Calculated values of volume per atom and formation energy are given below for 8 crystals of space group R3m. All were obtained with r2SCAN using the unnamed code.

| crystal | volume per atom (Å³) | formation energy (eV/atom) |
|---|---|---|
| AlInSbN | 21.592 | −0.092 |
| Cd2BiCl | 34.934 | −0.332 |
| Cd2SbCl | 33.275 | −0.424 |
| VCoNiSi3 | 12.944 | −0.431 |
| Cd2AsCl | 29.590 | −0.514 |
| Zr2W2C3 | 12.685 | −0.547 |
| TiAgS2 | 17.636 | −1.018 |
| Zn3GaInO6 | 11.744 | −1.789 |

Where the formation energy is higher, the volume per atom is, as a rule, larger too. An exception is formed by AlInSbN and Cd2SbCl: the formation energy of AlInSbN (−0.092 eV/atom) is higher than that of Cd2SbCl (−0.424 eV/atom), yet its volume per atom (21.592 Å³) is smaller than that of Cd2SbCl (33.275 Å³).